For 13 crystals of three elements, the density and volume per atom were calculated with the unnamed plane-wave code at the PBE level and are given in the table. The mean atomic mass depends only on the formula and is therefore not a calculated result.

| crystal | structure | mean atomic mass (u) | density (g/cm³) | volume per atom (Å³) |
|---|---|---|---|---|
| SrAl4Bi2 | I4/mmm | 88 | 4.0 | 36.6 |
| ZrInS3 | cubic perovskite | 60 | 4.3 | 23.5 |
| Cd2HgTe3 | P-3m1 | 135 | 7.7 | 28.9 |
| KMgBe6 | R-3m | 15 | 1.4 | 16.9 |
| Al2Si2C | P4/mmm | 24 | 2.5 | 16.2 |
| GaIn2P3 | P3m1 | 65 | 4.4 | 24.6 |
| Ba2SnC6 | P4/mmm | 52 | 5.1 | 16.8 |
| Au2TeS3 | P6/mmm | 103 | 8.9 | 19.2 |
| Cu2PbS4 | P-42m | 66 | 4.9 | 22.3 |
| AlB3P4 | P6mm | 23 | 2.8 | 13.6 |
| MgCd2Te3 | Immm | 105 | 5.3 | 32.8 |
| TlHg3S2 | Pmm2 | 145 | 7.0 | 34.2 |
| Hf5PbO2 | Cmmm | 141 | 9.1 | 26.0 |

For most crystals in the table, a higher mean atomic mass corresponds to a larger volume per atom. This does not hold for Hf5PbO2 and SrAl4Bi2: Hf5PbO2 has the higher mean atomic mass of the two, 141 u compared with 88 u, while its volume per atom of 26.0 Å³ is smaller than the 36.6 Å³ of SrAl4Bi2. Of all crystals in the table, SrAl4Bi2 has the largest volume per atom, at 36.6 Å³. AlB3P4 has the smallest, at 13.6 Å³.